**Point defects in crystals that contain oxygen: outward shift of the neighbours and maximum shift of a host atom**

This table holds calculated outward shift of the neighbours and maximum shift of a host atom for 11 point defects in crystals that contain oxygen. The method is SevenNet-l3i5, and the program is SevenNet 0.13.0.

| crystal | crystal structure | defect | mean outward shift of neighbours (Å) | max. shift of a host atom (Å) |
|---|---|---|---|---|
| Mg5ZnO6 | Cmmm | O vacancy (site 2 of 4), cell of 23 atoms | 0.03 | 0.0 |
| LaNbO4 | I4_1/a | O vacancy, cell of 23 atoms | 0.00 | 0.2 |
| SiGeN2O | Cm | Ge vacancy, −1.5% biaxial strain in the (001) plane, cell of 34 atoms | 0.08 | 0.2 |
| YAlO3 | Imma | Y vacancy, cell of 39 atoms | 0.19 | 0.2 |
| La3YO6 | P3m1 | O vacancy (site 4 of 6), cell of 29 atoms | 0.05 | 0.2 |
| La3Al2GaO9 | P-3m1 | La vacancy (site 1 of 2), cell of 44 atoms | 0.14 | 0.2 |
| MgZnGeO4 | Imma | Ge vacancy, cell of 27 atoms | 0.30 | 0.4 |
| AlGa3O6 | Cm | O vacancy (site 4 of 6), cell of 29 atoms | -0.02 | 0.4 |
| TiZnO3 | R-3 | Ti vacancy, cell of 39 atoms | 0.29 | 0.4 |
| HfTiPb2O6 | P4mm | O vacancy (next to 1 Hf and 1 Ti), cell of 29 atoms | 0.10 | 0.5 |
| K2Ge2Pb2O7 | P-3 | O vacancy (2-fold site), cell of 25 atoms | -0.53 | 0.5 |

Sorting by maximum shift of a host atom leaves the outward shift of the neighbours without a clear pattern. The outward shift of the neighbours is largest for the Ge vacancy in MgZnGeO4, at 0.30 Å, and smallest for the O vacancy in K2Ge2Pb2O7, at -0.53 Å.